### The band gaps of crystals that contain barium

Below are calculated values of the band gaps for 17 crystals that contain barium. The method is PBE0, and the program is PySCF 2.15.1. All structures had first been relaxed with PBEsol. The mean atomic mass follows directly from the formula. No calculation is needed for it.

| crystal | structure | mean atomic mass (u) | band gap (eV) |
|---|---|---|---|
| BaTiO3 | cubic perovskite | 47 | 3.85 |
| BaTiO3 | Amm2 | 47 | 4.31 |
| BaTiO3 | R3m | 47 | 4.49 |
| BaHF | half-Heusler | 52 | 5.84 |
| BaZrO3 | cubic perovskite | 55 | 5.38 |
| BaSnO3 | cubic perovskite | 61 | 2.82 |
| BaCu2S2 | I4/mmm | 66 | 1.54 |
| BaLiAs | P-6m2 | 73 | 1.92 |
| BaSnS2 | R-3m | 80 | 2.65 |
| BaTiSe3 | P3m1 | 84 | 1.88 |
| BaS | rock salt | 85 | 3.90 |
| BaSe | rock salt | 108 | 3.51 |
| BaLiBi | P-6m2 | 118 | 1.48 |
| Ba2AgSb | Heusler | 126 | 0.96 |
| Ba3PbO | Pm-3m | 127 | 0.00 |
| BaTe2 | I4/mcm | 131 | 1.58 |
| BaTe | rock salt | 132 | 2.67 |

The band gap of BaHF is 5.84 eV, the largest in the table. The band gap of Ba3PbO is 0.00 eV, the smallest. Most crystals with a higher mean atomic mass have a smaller band gap. The rule is not strict. BaSe does not fit the pattern when set beside BaCu2S2. Its mean atomic mass is higher (108 u against 66 u). Its band gap is larger (3.51 eV against 1.54 eV).